Below, 9 crystals of space group C2/m are listed together with their maximum zone-centre phonon frequency without LO shift and mean nearest-neighbour distance. All values were obtained from calculations with SevenNet-0+D3(BJ) in SevenNet. Calculations of this kind do not show whether all of these crystals can be made, and some of them exist only on paper.

```
crystal    max. phonon at Γ, no LO shift (cm⁻¹)  mean nearest-neighbour distance (Å)
BaSi2O5                                 1005.92                                 1.82
Sc4AlN5                                  669.29                                 2.16
Rb2K3Cl5                                 150.81                                 3.27
AlSe                                     442.63                                 2.45
LaAlSi2O7                               1050.79                                 1.71
Sr2ZnTeO6                                702.59                                 2.07
Zr2HfSiO8                                784.56                                 1.92
HfCd2SnO6                                733.36                                 2.10
AlGaCu2O4                                700.41                                 1.89
```

The mean nearest-neighbour distance ranges from 1.71 Å for LaAlSi2O7 to 3.27 Å for Rb2K3Cl5. A general tendency is observed for the maximum zone-centre phonon frequency without LO shift to fall as the mean nearest-neighbour distance rises. An exception is formed by HfCd2SnO6 and AlGaCu2O4: HfCd2SnO6 has the larger mean nearest-neighbour distance (2.10 Å against 1.89 Å), yet its maximum zone-centre phonon frequency without LO shift is higher (733.36 cm⁻¹ against 700.41 cm⁻¹).